**Calculated density of states near the Fermi level, surface energy and maximum atomic spin moment across films with (100) faces**

We compute the density of states near the Fermi level, surface energy and maximum atomic spin moment of 10 films with (100) faces with PBEsol, using Quantum ESPRESSO, and collect the results in the table.

| crystal | crystal structure | film | DOS within 0.2 eV of the Fermi level (states/eV per atom) | surface energy (J/m²) | max. spin moment of an atom (μB) |
|---|---|---|---|---|---|
| MnCuAs(100) | P4/nmm | 7.1 Å | 0.6 | 1.1 | 3.1 |
| Fe3Co(100) | Pmma | 5.9 Å | 0.9 | 2.8 | 2.8 |
| FeNi(100) | P4/nmm | 3.7 Å | 1.3 | 2.8 | 2.7 |
| ZrCoNiSi2(100) | I-4m2 | 7.4 Å | 0.8 | 2.6 | 0.0 |
| RbMnTe2(100) | I-4m2 | 4.3 Å | 0.3 | 0.4 | 3.7 |
| CoNiCu(100) | C2/m | 6.1 Å | 1.5 | 2.6 | 1.8 |
| MnFe6(100) | C2/m | 13.1 Å | 1.1 | 3.1 | 2.7 |
| Cr2AlB2(100) | Cmmm | 5.8 Å | 0.5 | 3.7 | 1.7 |
| Co3Pd(100) | Imm2 | 5.1 Å | 1.2 | 2.5 | 2.0 |
| TiVO4(100) | I-4m2 | 7.5 Å | 0.4 | 0.6 | 0.7 |

In this table, the maximum atomic spin moment and the surface energy show no clear relation. RbMnTe2(100) shows the largest maximum atomic spin moment in the table (3.7 μB), while ZrCoNiSi2(100) shows the smallest (0.0 μB). Splitting the table, we find a mean maximum atomic spin moment of 3.2 μB for the 3 crystals that contain manganese and of 1.7 μB for all others.